In the table, 9 crystals that contain tellurium are listed together with their volume per atom and Young's modulus, obtained from PBE+D3(BJ) calculations performed in CP2K 2026.2.

| crystal | structure | volume per atom (Å³) | Young's modulus (GPa) |
|---|---|---|---|
| Sb2Te3 | R-3m | 32.0 | 65 |
| Cd4Te3Se | P-43m | 33.5 | 33 |
| InTe | R3m | 35.6 | 35 |
| BiSb3Te4Se2 | Cm | 30.9 | 59 |
| In6TeSe3S2 | Cm | 29.6 | 37 |
| CdHgTeS | P-4m2 | 30.3 | 28 |
| Cd2TeSe | R3m | 32.0 | 37 |
| Cd6Te4SeS | P3 | 32.1 | 36 |
| LiIn2CuTe4 | I-4 | 31.1 | 41 |

The volumes per atom and Young's moduli in the table show no consistent connection. The volumes per atom range from 29.6 Å³ for In6TeSe3S2 to 35.6 Å³ for InTe.